Calculated substitution energy and maximum atomic spin moment of lead-doped crystals

The following table gives 15 lead-doped crystals together with their substitution energy and maximum atomic spin moment, as obtained from r2SCAN calculations run in VASP.

| crystal | crystal structure | defect | substitution energy (eV) | max. spin moment of an atom (μB) |
|---|---|---|---|---|
| CdAs2 | I4_122 | Pb-doped, cell of 24 atoms | 1.3 | 0.154 |
| GaInSe2 | – | Pb-doped, sheet, cell of 32 atoms | 1.4 | 0.195 |
| ZrGaCo2 | Heusler | Pb-doped, cell of 32 atoms | 1.5 | 0.926 |
| Cr2CdSe4 | spinel | Pb-doped, cell of 28 atoms | 1.7 | 3.190 |
| InF3 | R-3c | Pb-doped, cell of 32 atoms | 2.9 | 0.351 |
| La2ScInO6 | P2_1/c | Pb-doped, cell of 40 atoms | 3.2 | 0.267 |
| FeCo2Si | Heusler | Pb-doped, cell of 32 atoms | 3.6 | 3.119 |
| Sc2GaInO6 | R3 | Pb-doped, cell of 40 atoms | 3.6 | 0.243 |
| VO2 | P4_2/mnm | Pb-doped, cell of 24 atoms | 5.6 | 1.253 |
| GaBN2 | P3m1 | Pb-doped, cell of 48 atoms | 6.6 | 0.310 |
| Sc2AlInO6 | R3 | Pb-doped, cell of 40 atoms | 7.0 | 0.252 |
| Y2O3 | Ia-3 | Pb-doped, cell of 40 atoms | 7.8 | 0.241 |
| ScBiO3 | R3c | Pb-doped, cell of 30 atoms | 8.0 | 0.224 |
| Al2O3 | Pbcn | Pb-doped, cell of 40 atoms | 8.6 | 0.311 |
| BN | zinc blende | Pb-doped, cell of 54 atoms | 16.9 | 0.152 |

There is no obvious tendency connecting substitution energy and maximum atomic spin moment in this table, so one cannot be used to guess the other. At one end of the range is Pb-doped Cr2CdSe4, whose maximum atomic spin moment is largest in the table at 3.190 μB, and at the other end is Pb-doped BN, whose maximum atomic spin moment is smallest, at 0.152 μB.